# Crystals of space group P2 that contain oxygen and their volume per atom and lattice parameter b

The numbers below are calculated, not measured. They give volume per atom and lattice parameter b for 10 crystals of space group P2 that contain oxygen, from PET-MAD-S 1.6 runs in UPET.

| crystal | volume per atom (Å³) | b (Å) |
|---|---|---|
| AlCuMo2O8 | 10.25 | 5.5896 |
| ZrHf2TiO8 | 13.45 | 5.5866 |
| AlAuMo2O8 | 11.17 | 5.7282 |
| HfSiO4 | 16.46 | 5.7665 |
| Hf2TiGeO8 | 12.42 | 5.4614 |
| AlAgMo2O8 | 11.08 | 5.7295 |
| NaAlMo2O8 | 10.85 | 5.7070 |
| ZrHfTi2O8 | 12.78 | 5.5091 |
| WSiGeO6 | 15.58 | 6.3768 |
| ZnCdWMoO8 | 11.70 | 5.8089 |

In this set, volume per atom and lattice parameter b look unrelated. A similar lattice parameter b doesn't mean a similar volume per atom. AlCuMo2O8 has 5.5896 Å and ZrHf2TiO8 has 5.5866 Å, yet their volumes per atom are 10.25 Å³ and 13.45 Å³. In AlCuMo2O8 10.25 Å³, AlAgMo2O8 11.08 Å³, AlAuMo2O8 11.17 Å³, one element is replaced by the next one down its group. Each step raises the volume per atom. The volume per atom ranges from 10.25 Å³ for AlCuMo2O8 to 16.46 Å³ for HfSiO4.